**A table of surface energy and mean nearest-neighbour distance for films with (100) faces**

The table below collects the surface energy and mean nearest-neighbour distance for 10 films with (100) faces, computed with r2SCAN in VASP.

| crystal | crystal structure | film | surface energy (J/m²) | mean nearest-neighbour distance (Å) |
|---|---|---|---|---|
| La3SiI5(100) | P-1 | 7.8 Å | 0.265 | 2.97 |
| RbO(100) | Immm | 10.4 Å | 0.464 | 2.15 |
| Al2AsP(100) | Pmn2_1 | 3.9 Å | 0.726 | 2.32 |
| Al5Ag(100) | C2/m | 7.0 Å | 0.907 | 2.83 |
| TiO2(100) | rutile | 4.6 Å | 0.914 | 1.82 |
| CaLi2SiO4(100) | I-42m | 12.6 Å | 1.196 | 1.79 |
| PdPtSi(100) | I-4m2 | 6.0 Å | 1.334 | 2.41 |
| TaAs2(100) | C2/m | 12.2 Å | 1.615 | 2.61 |
| YSc4N5(100) | C2/m | 13.9 Å | 3.144 | 2.16 |
| TaW(100) | Cmmm | 6.4 Å | 3.781 | 2.64 |

There is no obvious connection in this table between the surface energy of a crystal and its mean nearest-neighbour distance.